We consider 8 crystals that contain phosphorus. Their band gaps were calculated at the LDA level with PySCF 2.15.1 and are listed in the table. The geometries were taken from a preceding relaxation with r2SCAN. The mean atomic mass needs no calculation, since it follows from the chemical formula alone.

```
crystal    structure  band gap (eV)  mean atomic mass (u)
TaNbAsP         Imm2           0.00                 94.94
Pd2Sb2PCl       P2_1           0.00                 87.13
In2AsP            Pm           0.00                 83.88
BaTaPO2       P4/mmm           0.00                 76.25
Al2InBiP2         Cm           0.45                 73.29
Al2InSbP2         Cm           1.05                 58.75
Al2InAsP2         Cm           1.48                 50.94
Sc2AsPO8       I-4m2           4.06                 26.98
```

The mean atomic mass and the band gap broadly move in opposite directions: a higher mean atomic mass usually goes with a smaller band gap. In the series Al2InAsP2 1.48 eV, Al2InSbP2 1.05 eV, Al2InBiP2 0.45 eV, only one element changes, moving down a group of the periodic table, and the band gap falls at each step.